Films that contain oxygen and their calculated minimum direct gap and electron affinity

Calculations with GPAW at the PBEsol level yielded the minimum direct gap and electron affinity reported below for 13 films that contain oxygen.

```
crystal         crystal structure                     film  minimum direct gap (eV)  electron affinity (eV)
Cd2As2O7(110)                   –   11 Å, O at the surface                      2.2                    5.32
Bi2SO2(101)                I4/mmm                   10.9 Å                      1.6                    2.98
Sr2MgB2O6(100)               C2/m                    7.9 Å                      3.4                    1.06
TiMoN2O2(001)                C2/m                    6.3 Å                      1.6                    5.03
Si3SO5(110)                     –   11 Å, S at the surface                      3.0                    4.07
MgO(001)                        –  10 Å, Mg at the surface                      3.7                    1.59
YNbO4(010)                   C2/c                   10.9 Å                      3.4                    3.73
NbNO(001)                  P2_1/c                   10.2 Å                      1.6                    5.34
HfO2(100)                       –    7 Å, O at the surface                      3.7                    2.17
Si3SeO5(110)                    –  11 Å, Se at the surface                      2.6                    3.98
HfSiO4(110)              I4_1/amd                   11.6 Å                      4.6                    3.35
Mg3ZnO4(110)               P4/mmm                    6.3 Å                      3.0                    2.47
GeO2(100)                P4_12_12                    7.5 Å                      2.7                    4.86
```

Across the table, the electron affinity generally runs opposite to the minimum direct gap: where the minimum direct gap is larger, the electron affinity is usually smaller. This trend does not hold for every pair, however. Of Si3SO5(110) and Bi2SO2(101), Si3SO5(110) has the larger minimum direct gap (3.0 eV against 1.6 eV), yet its electron affinity (4.07 eV) is larger than that of Bi2SO2(101) (2.98 eV). Another case of this kind is HfSiO4(110), whose minimum direct gap of 4.6 eV exceeds the 3.4 eV of Sr2MgB2O6(100), yet whose electron affinity of 3.35 eV is larger than the corresponding 1.06 eV.